## Computed density, band gap, volume per atom and effective electron mass of crystals of space group Cm

For 7 crystals of space group Cm we computed the density, band gap, volume per atom and effective electron mass at the LDA level in CP2K 2026.2. The results are given in the following table.

```
crystal	density (g/cm³)	band gap (eV)	volume per atom (Å³)	electron mass (mₑ)
ZnCd3Te2Se2	5.9	0.402	28.8	0.049
ZnCdBr2Cl2	4.8	2.868	23.8	0.273
Si2SeS3	2.7	2.026	23.6	0.761
GaIn2P3	4.7	0.633	23.1	0.062
Al2GaIn2N5	5.8	1.331	12.2	0.181
Al3GaIn2N6	5.4	1.792	11.9	0.223
MgTiO3	4.2	2.575	9.5	3.026
```

Broadly speaking, the crystals whose effective electron mass is larger are the ones whose density is lower. For Al3GaIn2N6 against GaIn2P3 it works the other way: the larger effective electron mass belongs to Al3GaIn2N6 (0.223 mₑ against 0.062 mₑ), but the density of Al3GaIn2N6 is higher (5.4 g/cm³ against 4.7 g/cm³). Volumes from LDA tend to come out a little smaller than measured ones, which makes the densities a little too high.